Crystals of space group Amm2: calculated formation energy and mean nearest-neighbour distance

Calculations with PET-OMat-S in UPET provided the formation energy and mean nearest-neighbour distance of the 20 crystals of space group Amm2 listed here.

| crystal | formation energy (eV/atom) | mean nearest-neighbour distance (Å) |
|---|---|---|
| GaInCd4Ag2Se8 | -0.528 | 2.60 |
| AlNi | -0.472 | 2.46 |
| KLuHf2Se6 | -1.220 | 2.70 |
| Hf2NiCu | -0.309 | 2.65 |
| VSi | -0.345 | 2.54 |
| In3Cu3Ag4 | 0.096 | 2.81 |
| MnCrC2 | 0.361 | 1.77 |
| YbScSb4 | -0.537 | 3.12 |
| ZrNbAg2 | 0.129 | 2.76 |
| Zn3GaNi3Sb | -0.059 | 2.54 |
| GaB3P2N2 | -0.060 | 1.77 |
| Fe2CoNi2Pd3 | -0.042 | 2.59 |
| YbBiSb | -0.494 | 3.18 |
| Ta3CN2 | -0.906 | 2.11 |
| GaCu2Ag4Sn | 0.038 | 2.80 |
| TiTaAl4 | -0.342 | 2.73 |
| Ta2Cu5Rh | 0.023 | 2.58 |
| Mg14ZnSn | -0.023 | 3.12 |
| Zr4Ta2NiGe2 | -0.406 | 2.70 |
| Al12CuRu | -0.148 | 2.58 |

In this set, KLuHf2Se6 has the lowest formation energy, -1.220 eV/atom, and MnCrC2 the highest, 0.361 eV/atom. A plot of the mean nearest-neighbour distance against the formation energy would show no clear trend for this set. For Zn3GaNi3Sb and GaB3P2N2, the formation energy is -0.059 eV/atom and -0.060 eV/atom, nearly the same, whereas the mean nearest-neighbour distance is 2.54 Å and 1.77 Å.